Values of maximum shift of a host atom and outward shift of the neighbours for point defects in crystals that contain sulfur

The table lists 11 point defects in crystals that contain sulfur together with their maximum shift of a host atom and outward shift of the neighbours. All values were calculated with GFN1-xTB in tblite.

<table>
<tr><th>crystal</th><th>crystal structure</th><th>defect</th><th>max. shift of a host atom (Å)</th><th>mean outward shift of neighbours (Å)</th></tr>
<tr><td>W3MoS8</td><td>Imm2</td><td>W vacancy (site 2 of 2), cell of 23 atoms</td><td>0.35</td><td>-0.01</td></tr>
<tr><td>W4Se7S</td><td>P3m1</td><td>S-on-W antisite (site 2 of 4), cell of 36 atoms</td><td>0.23</td><td>0.04</td></tr>
<tr><td>NbW2MoS8</td><td>P3m1</td><td>S vacancy (site 3 of 8), cell of 35 atoms</td><td>0.15</td><td>-0.11</td></tr>
<tr><td>NbMoS4</td><td>P-6m2</td><td>S vacancy (next to 3 Mo), cell of 23 atoms</td><td>0.15</td><td>-0.10</td></tr>
<tr><td>W2Se3S</td><td>Pmn2_1</td><td>Se vacancy (site 3 of 3), cell of 23 atoms</td><td>0.13</td><td>-0.07</td></tr>
<tr><td>WSeS</td><td>P3m1</td><td>S vacancy (site 4 of 4), cell of 35 atoms</td><td>0.13</td><td>-0.10</td></tr>
<tr><td>NbW3S8</td><td>P-6m2</td><td>S vacancy (site 2 of 4), cell of 35 atoms</td><td>0.11</td><td>-0.09</td></tr>
<tr><td>W2SeS3</td><td>P3m1</td><td>Se-on-W antisite (next to 6 S), cell of 24 atoms</td><td>0.09</td><td>0.01</td></tr>
<tr><td>W4SeS7</td><td>Cm</td><td>S vacancy (site 3 of 7), cell of 23 atoms</td><td>0.07</td><td>-0.06</td></tr>
<tr><td>WS2</td><td>P6_3/mmc</td><td>S vacancy, +2% biaxial strain in the (0001) plane, cell of 23 atoms</td><td>0.07</td><td>-0.06</td></tr>
<tr><td>NbWMo2S8</td><td>Pmm2</td><td>W-on-Mo antisite (site 2 of 2), cell of 24 atoms</td><td>0.04</td><td>-0.03</td></tr>
</table>

The outward shift of the neighbours does not follow the maximum shift of a host atom in any obvious way. Neither one rises or falls with the other across the table. The W vacancy in W3MoS8 has the largest maximum shift of a host atom in the table, 0.35 Å. At the other end, the W-on-Mo antisite in NbWMo2S8 has the smallest maximum shift of a host atom, 0.04 Å.